Crystals that contain silicon: density, formation energy and mean nearest-neighbour distance

The table below lists the density, formation energy and mean nearest-neighbour distance of 10 crystals that contain silicon, all calculated with PBEsol in VASP.

| crystal | structure | density (g/cm³) | formation energy (eV/atom) | mean nearest-neighbour distance (Å) |
|---|---|---|---|---|
| Si4Ge5Sn3 | P3m1 | 4.70 | 0.1120 | 2.468 |
| Si18GeSn | Cm | 2.78 | 0.0416 | 2.360 |
| CoSi | Pmmn | 6.64 | -0.5290 | 2.322 |
| IrRuSi2 | P2_1 | 11.15 | -0.6421 | 2.450 |
| SiSe2 | P6_222 | 3.28 | -0.1610 | 2.305 |
| Ti2ZnCuSi4 | P-4m2 | 5.15 | -0.5133 | 2.519 |
| ZnSiSb2 | P3m1 | 5.12 | 0.1424 | 2.581 |
| Y4MnFe3Si4 | P-4m2 | 5.53 | -0.6834 | 2.518 |
| TaSi4Ge5 | Cm | 4.92 | 0.3088 | 2.403 |
| InCdAgSiSe4 | I-4 | 5.03 | -0.1942 | 2.622 |

The highest density in the table belongs to IrRuSi2 (11.15 g/cm³). The lowest density belongs to Si18GeSn (2.78 g/cm³). Crystals with a higher formation energy tend to have a lower density, though there are exceptions. Counterexample: ZnSiSb2, formation energy 0.1424 eV/atom, density 5.12 g/cm³, against SiSe2, formation energy -0.1610 eV/atom, density 3.28 g/cm³. The formation energy is higher for ZnSiSb2, the density higher.

These calculations do not tell us whether all of these crystals can actually be made, and some of them exist only on paper.